I calculated the formation energy and band gap of 6 crystals of space group Cm that contain sulfur with PBEsol in Quantum ESPRESSO 7.5 and list the results in the table below. I stress that calculations of this kind cannot tell whether every crystal here can be synthesised. Some are known only on paper.

<table>
<tr><th>crystal</th><th>formation energy (eV/atom)</th><th>band gap (eV)</th></tr>
<tr><td>HfTi3S8</td><td>−1.27</td><td>0.2</td></tr>
<tr><td>TiNb2VS8</td><td>−0.93</td><td>0.0</td></tr>
<tr><td>TaNbS5</td><td>−0.66</td><td>0.0</td></tr>
<tr><td>Zn5PbSe4S2</td><td>−0.59</td><td>0.8</td></tr>
<tr><td>Cd5PbSe4S2</td><td>−0.51</td><td>0.7</td></tr>
<tr><td>Hg5PbSe4S2</td><td>−0.19</td><td>0.0</td></tr>
</table>

Within this table, the band gap and the formation energy appear to be unrelated. The mean band gap is 0.5 eV for the 3 crystals that contain lead and 0.1 eV for those that do not.